The following entries cover 15 films with (100) faces. Their density of states near the Fermi level and work function are calculated values, obtained with PBEsol in VASP.

```
crystal        crystal structure                     film  DOS within 0.2 eV of the Fermi level (states/eV per atom)  work function (eV)
Ni2Pd(100)                  Immm                    3.9 Å                                                       1.78               4.680
VNi3(100)                 I4/mmm                    5.2 Å                                                       1.44               4.740
FeCoPt(100)                 Imm2                    3.9 Å                                                       1.25               4.795
TaW(100)                    Cmmm                    9.6 Å                                                       1.24               4.110
VPt3(100)                 I4/mmm                    7.7 Å                                                       1.14               5.224
Fe2PdPt(100)              I4/mmm                    7.6 Å                                                       1.00               4.863
TiAl(100)                 P4/nmm                    8.4 Å                                                       0.99               3.939
Fe2Co5(100)                 C2/m                   12.2 Å                                                       0.96               4.523
Hf2TaSi2(100)                  –  14 Å, Hf at the surface                                                       0.70               4.045
NbS2(100)                 rutile                   15.0 Å                                                       0.62               5.499
NiPtSi(100)                I-4m2                    3.9 Å                                                       0.52               5.224
Ni4BiAs3(100)               Imm2                    3.7 Å                                                       0.51               4.478
Al3Sn(100)                I4/mmm                   10.6 Å                                                       0.40               4.189
Al5Ga(100)                  C2/m                   12.0 Å                                                       0.40               4.248
Al2CoCu(100)              Pmn2_1                    8.2 Å                                                       0.38               4.663
```

Across the table, the work function does not follow the density of states near the Fermi level in any evident way.